**Minimum direct gaps for a set of crystals that contain caesium**

Calculations with vdW-DF-C09 in SIESTA were carried out for 10 crystals that contain caesium. The table gives the resulting minimum direct gaps. All calculations start from geometries relaxed with PBEsol. The column for mean atomic mass requires no calculation of the kind described above. It is determined by the formula.

```
crystal	mean atomic mass (u)	minimum direct gap (eV)
CsPbF3 (cubic perovskite)	79	2.682
CsLaS2 (R-3m)	84	2.465
CsNaTa2O6 (Amm2)	61	2.442
Cs2S (Pnma)	99	2.245
CsPbCl3 (cubic perovskite)	89	1.900
Cs2BaSnI6 (P4/m)	128	1.556
CsPbBr3 (cubic perovskite)	116	1.506
CsPbI3 (cubic perovskite)	144	1.212
Cs2SnPbIBr5 (Pmmm)	112	0.714
CsMnSb (P4/nmm)	103	0.711
```

There is a general tendency for the mean atomic mass to be lower in crystals whose minimum direct gap is larger. Comparing Cs2BaSnI6 with CsMnSb gives a counterexample. The minimum direct gap is larger for Cs2BaSnI6 (1.556 eV against 0.711 eV), while the mean atomic mass is higher (128 u against 103 u). The mean minimum direct gap is 1.161 eV among the 3 crystals that contain iodine and 1.993 eV among those that do not. The largest minimum direct gap in the table belongs to CsPbF3, at 2.682 eV. The smallest belongs to CsMnSb, at 0.711 eV. The minimum direct gap decreases monotonically in the series CsPbF3 2.682 eV, CsPbCl3 1.900 eV, CsPbBr3 1.506 eV, CsPbI3 1.212 eV, in which one element descends through its group.